### Density, formation energy and volume per atom for a set of crystals that contain zirconium

For 11 crystals that contain zirconium, the density, formation energy and volume per atom were calculated with PBE in VASP 6.6.1, and the results are collected in the table. The mean atomic mass in the table is not a result of the calculations but follows directly from the chemical formula.

```
crystal       structure  density (g/cm³)  mean atomic mass (u)  formation energy (eV/atom)  volume per atom (Å³)
ZrHfCN            P-6m2              9.9                  73.9                       -1.23                12.397
ZrHfCo4Si3Ge       Amm2              8.0                  66.2                       -0.70                13.750
Zr3Al3C5       P6_3/mmc              5.1                  37.7                       -0.62                12.279
ZrVH4              R-3m              5.1                  24.4                       -0.32                 7.863
BaSc2ZrS4          C2/m              4.1                  55.8                       -1.71                22.444
ZrTaNbSe6          P3m1              7.3                  93.2                       -0.59                21.232
ZrHfNbCN2          Pmmn              9.4                  67.1                       -1.31                11.794
ZrGe2N4             R3m              5.9                  41.8                       -0.31                11.709
ZrCoH3             Cmcm              6.4                  30.6                       -0.41                 7.930
ZrHfSiSnO8         Pmm2              6.1                  45.4                       -2.72                12.292
Sr2ZrPbO6         Fm-3m              6.3                  57.0                       -2.46                15.064
```

The volume per atom ranges from 7.863 Å³ for ZrVH4 to 22.444 Å³ for BaSc2ZrS4. There is a tendency for a larger volume per atom to go with a higher mean atomic mass.

The trend does not hold everywhere. Compared with ZrHfCN, BaSc2ZrS4 has a larger volume per atom (22.444 Å³ against 12.397 Å³), but its mean atomic mass is lower (55.8 u against 73.9 u). ZrHfSiSnO8 and ZrHfNbCN2 also go against the trend. ZrHfSiSnO8 has the larger volume per atom of the two, 12.292 Å³ against 11.794 Å³, and still its mean atomic mass is lower, with 45.4 u for ZrHfSiSnO8 and 67.1 u for ZrHfNbCN2.